### Calculated volume per atom and band gap for crystals that contain germanium

This page collects the calculated volume per atom and band gap of 13 crystals that contain germanium, obtained with LDA in VASP. The mean atomic mass follows from the formula alone and was not calculated.

| crystal | structure | volume per atom (Å³) | band gap (eV) | mean atomic mass (u) |
|---|---|---|---|---|
| HfGe | zinc blende | 26.44 | 0.08 | 125.56 |
| GeSb2Te4 | I-4m2 | 30.05 | 0.00 | 118.08 |
| GeSn2 | fluorite | 26.14 | 0.00 | 103.35 |
| CsGeBr3 | cubic perovskite | 31.10 | 0.98 | 89.05 |
| Ge2Sn | antifluorite | 24.21 | 0.00 | 87.99 |
| LaNi2Ge2 | I4/mmm | 16.45 | 0.00 | 80.31 |
| RbGe | wurtzite | 30.08 | 0.00 | 79.05 |
| Si3Ge5 | Cmm2 | 21.13 | 0.29 | 55.93 |
| SiGe | P4_122 | 20.85 | 0.33 | 50.36 |
| ZnGeP2 | I-42d | 19.22 | 1.06 | 49.99 |
| GeS2 | fluorite | 18.50 | 0.00 | 45.58 |
| GeH | P-3m1 | 16.18 | 0.89 | 36.82 |
| Si7Ge | P-43m | 19.97 | 0.26 | 33.65 |

CsGeBr3 has the largest volume per atom in the table, 31.10 Å³, and GeH the smallest volume per atom, 16.18 Å³. Crystals with a higher mean atomic mass mostly have a larger volume per atom as well. HfGe goes against this: its mean atomic mass is higher than that of CsGeBr3 (125.56 u against 89.05 u), yet its volume per atom is smaller (26.44 Å³ against 31.10 Å³).